Each of the 12 crystals of three elements in the table was calculated with PBE in SIESTA, and the table gives the resulting formation energy and elastic constant C44.

| crystal | structure | formation energy (eV/atom) | C44 (GPa) |
|---|---|---|---|
| TiPtGe | half-Heusler | -0.8333 | 73.89 |
| K2AlF5 | P4/mmm | -3.3494 | 15.60 |
| MgZnSe2 | R3m | -0.9690 | 13.44 |
| GaInSb2 | R-3m | 0.0319 | 29.07 |
| HfNiGe | half-Heusler | -0.7062 | 101.15 |
| LiOsO3 | R-3c | -1.4803 | 110.28 |
| LiWO3 | R-3c | -2.2386 | 110.84 |
| KNbS3 | R3m | -1.1621 | 2.14 |
| HgRu2Si | P4/mmm | -0.2199 | 95.75 |
| HfNbC2 | P4/mmm | -0.8225 | 178.95 |
| ZrCdO3 | R32 | -2.4820 | 35.88 |
| Ta3P2C | R32 | -0.5439 | 135.41 |

No clear connection between formation energy and elastic constant C44 can be seen among these crystals. Of all the entries, HfNbC2 reaches the highest elastic constant C44 and KNbS3 the lowest, with 178.95 GPa and 2.14 GPa respectively.